For 12 crystals of space group P3m1, the elastic constant C11 and elastic constant C33 were computed at the PET-MAD-S 1.6 level with UPET. The values are given in the table.

| crystal | C11 (GPa) | C33 (GPa) |
|---|---|---|
| Mg5HgTe4Se2 | 58.5 | 65 |
| Cd2HgTe2S | 64.0 | 73 |
| ZnCdTeSe | 74.0 | 90 |
| Mg4TeS3 | 77.4 | 75 |
| Mg2SeS | 79.4 | 86 |
| MgZnCd2S4 | 86.7 | 110 |
| NbSiSnC | 107.6 | 357 |
| Ga2BSb2As | 124.2 | 152 |
| Si4Ge2SnC3 | 196.2 | 284 |
| ScAlN2 | 266.6 | 223 |
| AlB5As2P4 | 282.8 | 325 |
| TiMoN2 | 287.9 | 508 |

A higher elastic constant C33 was, as a rule, accompanied by a higher elastic constant C11. The tendency did not hold for NbSiSnC compared with ScAlN2: with a higher elastic constant C33 (357 GPa against 223 GPa), NbSiSnC had a lower elastic constant C11, 107.6 GPa against 266.6 GPa. The calculations placed TiMoN2 at the top of the range in elastic constant C11, with 287.9 GPa, and Mg5HgTe4Se2 at the bottom, with 58.5 GPa. A mean elastic constant C11 of 68.5 GPa was found for the 4 crystals that contain tellurium, and one of 178.9 GPa for the rest.